**Calculated minimum direct gaps of crystals that contain silicon**

For 8 crystals that contain silicon, the minimum direct gaps were calculated with mBJ, using VASP 6.6.1. The results are given in the table below. All calculations used structures that had been relaxed beforehand with r2SCAN. No calculation was needed for the mean atomic mass, since it follows from the formula.

| crystal | mean atomic mass (u) | minimum direct gap (eV) |
|---|---|---|
| Si3N4 (P6_3/m) | 20 | 5.91 |
| Mg2SiO4 (Pnma) | 20 | 7.19 |
| Si2GeC5 (Cm) | 24 | 2.51 |
| Si5Ge (Cm) | 36 | 1.07 |
| HfSiO4 (P2) | 45 | 7.05 |
| Cd4SiSnO8 (P2/m) | 52 | 2.62 |
| Cd2SiGeAs4 (I-4) | 78 | 0.99 |
| Ru4SiGe3 (R3) | 81 | 0.29 |

At the upper end of the minimum direct gap values is Mg2SiO4, with 7.19 eV. At the lower end is Ru4SiGe3, with 0.29 eV. In most cases, a larger minimum direct gap goes together with a lower mean atomic mass. Comparing HfSiO4 with Si2GeC5 shows an exception. The minimum direct gap of HfSiO4 is larger (7.05 eV against 2.51 eV), while its mean atomic mass is higher (45 u against 24 u). Another exception is Cd4SiSnO8 compared with Si5Ge. The minimum direct gap of Cd4SiSnO8 is larger, at 2.62 eV versus 1.07 eV, but its mean atomic mass (52 u) is higher than that of Si5Ge (36 u). Mg2SiO4 and HfSiO4 have nearly the same minimum direct gap (7.19 eV and 7.05 eV), yet their values of mean atomic mass differ clearly: 20 u and 45 u. Averaged over the 4 crystals that contain germanium, the minimum direct gap is 1.21 eV, compared with 5.69 eV for the rest.